## The volume per atom, density, bulk modulus and formation energy of crystals that contain silicon

For this report, the volume per atom, density, bulk modulus and formation energy of 8 crystals that contain silicon were calculated with SevenNet-0 using SevenNet 0.13.0, and the results are collected in the following table.

| crystal | structure | volume per atom (Å³) | density (g/cm³) | bulk modulus (GPa) | formation energy (eV/atom) |
|---|---|---|---|---|---|
| W2Si3Ge | C2/m | 14.14 | 10.26 | 191.2 | -0.30 |
| HfCoNiSi2 | F222 | 13.52 | 8.65 | 175.8 | -0.79 |
| Cd4SiSnO8 | F-43m | 13.35 | 6.43 | 124.9 | -1.49 |
| Sr5Zr3Si8 | C2 | 23.89 | 4.07 | 54.5 | -0.46 |
| W3Mo2Si10 | C2/m | 13.68 | 8.29 | 214.8 | -0.48 |
| ZnCuSi | P-62m | 14.48 | 6.00 | 113.1 | 0.05 |
| SiGe2SnO8 | C2 | 16.42 | 3.54 | 15.8 | -1.88 |
| Si3GeSn2C4 | P3m1 | 14.53 | 5.06 | 102.5 | 0.25 |

The bulk modulus ranges from 15.8 GPa for SiGe2SnO8, which has the lowest bulk modulus, up to 214.8 GPa for W3Mo2Si10, which has the highest bulk modulus. The bulk modulus and the density appear to be linked, since a higher bulk modulus generally comes with a higher density in this set. When W3Mo2Si10 and W2Si3Ge are compared, the tendency is reversed: W3Mo2Si10 has the higher bulk modulus, 214.8 GPa against 191.2 GPa, yet its density is lower, 8.29 g/cm³ against 10.26 g/cm³. The mean bulk modulus of the other crystals is 149.9 GPa, while the 3 that contain tin reach a mean of 81.1 GPa.